## Band gap, density and mean nearest-neighbour distance for a set of crystals that contain fluorine

Table 1 lists the band gap, density and mean nearest-neighbour distance of 12 crystals that contain fluorine, calculated at the PBE+D3 level with SIESTA 5.4.2.

| crystal | band gap (eV) | density (g/cm³) | mean nearest-neighbour distance (Å) |
|---|---|---|---|
| Rb2ClF (P4/mmm) | 4.68 | 3.00 | 3.1465 |
| Sr2CaF6 (Immm) | 6.95 | 3.95 | 2.4193 |
| AuBiH2F2 (R3m) | 0.00 | 8.21 | 2.1522 |
| NaLi3F4 (Pm-3m) | 7.80 | 2.61 | 2.1192 |
| CdF2 (fluorite) | 2.96 | 6.13 | 2.3651 |
| RbF (rock salt) | 5.60 | 3.76 | 2.8471 |
| Rb4Cl3F (Pm-3m) | 4.43 | 2.81 | 3.2555 |
| Mg3CdF8 (Pm-3m) | 4.57 | 4.13 | 2.2087 |
| Sr3CdF8 (Pm-3m) | 4.86 | 4.62 | 2.4482 |
| LuAuH2F2 (R3m) | 0.21 | 8.06 | 2.0351 |
| CsF (rock salt) | 5.39 | 4.60 | 3.0160 |
| Na3LiF4 (Pm-3m) | 6.59 | 2.70 | 2.2681 |

The band gap ranges from 0.00 eV for AuBiH2F2 to 7.80 eV for NaLi3F4. Crystals with a larger band gap tend to have a lower density. For CsF and Rb4Cl3F, the trend does not hold: the band gap is 5.39 eV for CsF and 4.43 eV for Rb4Cl3F, whereas the density is 4.60 g/cm³ and 2.81 g/cm³, respectively, so the density of CsF is higher. Likewise, Sr2CaF6 shows a larger band gap than Rb2ClF (6.95 eV and 4.68 eV, respectively) but a density that is higher (3.95 g/cm³ against 3.00 g/cm³).